Using VASP, the formation energy and mean nearest-neighbour distance of 9 crystals that contain aluminium were calculated with rSCAN. The results are set out in the table below. Note the difference in kind: the mean atomic mass comes from the formula, not from the calculations.

| crystal | mean atomic mass (u) | formation energy (eV/atom) | mean nearest-neighbour distance (Å) |
|---|---|---|---|
| KAlSnO4 (P31c) | 36 | -2.3362 | 1.931 |
| SrAl2SnO6 (P4/mmm) | 36 | -2.5707 | 1.981 |
| Al3GaAs2P2 (R3m) | 45 | -0.6450 | 2.390 |
| AlInBi2 (P3m1) | 140 | -0.0063 | 2.813 |
| AlGaBiN (Pmm2) | 80 | -0.1335 | 2.162 |
| Al2O3 (R-3c) | 20 | -3.4020 | 1.853 |
| Al3GaSb2As2 (R3m) | 68 | -0.3718 | 2.518 |
| Al2NiCu (Heusler) | 44 | -0.4609 | 2.513 |
| AlBN2 (P-4m2) | 16 | -1.1853 | 1.692 |

As a rule, though not always, the crystals whose mean nearest-neighbour distance is larger are also those whose mean atomic mass is higher. An exception is Al2NiCu: its mean nearest-neighbour distance is larger than that of AlGaBiN (2.513 Å against 2.162 Å), yet its mean atomic mass is lower (44 u against 80 u). The largest mean nearest-neighbour distance in the table belongs to AlInBi2, at 2.813 Å, and the smallest to AlBN2, at 1.692 Å.